# Data set of crystals of four elements: formation energy and mean nearest-neighbour distance

The table below gives formation energy and mean nearest-neighbour distance for 11 crystals of four elements, calculated with PBE using VASP. Keep in mind that the mean atomic mass is fixed by the formula alone and is not a calculated result.

| crystal | structure | formation energy (eV/atom) | mean atomic mass (u) | mean nearest-neighbour distance (Å) |
|---|---|---|---|---|
| Sc2Al3BN6 | P3m1 | −1.15 | 22 | 1.8476 |
| GaInAsP | Pm | −0.28 | 73 | 2.4730 |
| Ta2W4CN5 | P3m1 | −0.38 | 98 | 2.2012 |
| Na2La2Sb2O | Imm2 | −1.41 | 83 | 2.7220 |
| ReW2MoO12 | P4mm | −1.94 | 53 | 1.8278 |
| Ti3V3C2N4 | C2/m | −1.17 | 31 | 2.0414 |
| Nb12AlAgPt2 | P2/m | −0.23 | 102 | 2.6585 |
| ScGa2InSe6 | P-3m1 | −0.72 | 77 | 2.5969 |
| Sc2ZnPbO6 | P-6m2 | −2.10 | 46 | 2.0716 |
| Ti2NiPdSi2 | Pmc2_1 | −0.84 | 53 | 2.4363 |
| TaV4FeO12 | Cmmm | −2.29 | 35 | 1.9067 |

The largest mean nearest-neighbour distance here is that of Na2La2Sb2O, 2.7220 Å, and the smallest is that of ReW2MoO12, 1.8278 Å. Across the table, a larger mean nearest-neighbour distance tends to go with a higher mean atomic mass. Ti3V3C2N4 and ReW2MoO12 are an example where the tendency fails: the mean nearest-neighbour distance of Ti3V3C2N4 is larger (2.0414 Å against 1.8278 Å), and still its mean atomic mass, 31 u, is lower than the 53 u found for ReW2MoO12. The same happens for GaInAsP and Ta2W4CN5. Although GaInAsP has a larger mean nearest-neighbour distance (2.4730 Å, against 2.2012 Å for Ta2W4CN5), its mean atomic mass is lower, at 73 u compared with 98 u.